I calculated the minimum direct gaps of 10 crystals of three elements with rev-vdW-DF2, using Quantum ESPRESSO 7.5, and collected the results in the table below. The structures used here had already been relaxed with r2SCAN. The column with the mean atomic mass comes from the formulas, not from the calculations.

| crystal | minimum direct gap (eV) | mean atomic mass (u) |
|---|---|---|
| Si2GeN4 (P2_1/m) | 3.8 | 26.40 |
| CuCN (P6mm) | 1.6 | 29.85 |
| Zn2SeS (Cm) | 1.5 | 60.45 |
| Al4As3P (Amm2) | 1.4 | 45.46 |
| Zn2TeS (Cm) | 1.3 | 72.60 |
| AlIn3P4 (P-43m) | 1.1 | 61.92 |
| InTlS2 (I4/mcm) | 0.9 | 95.83 |
| B2PN (Pmn2_1) | 0.9 | 16.65 |
| Pb2SeS (R-3m) | 0.4 | 131.36 |
| Al2PN (Pmn2_1) | 0.3 | 24.74 |

I find the largest minimum direct gap for Si2GeN4 (3.8 eV) and the smallest minimum direct gap for Al2PN (0.3 eV). In this table I see no clear relation between the mean atomic mass and the minimum direct gap.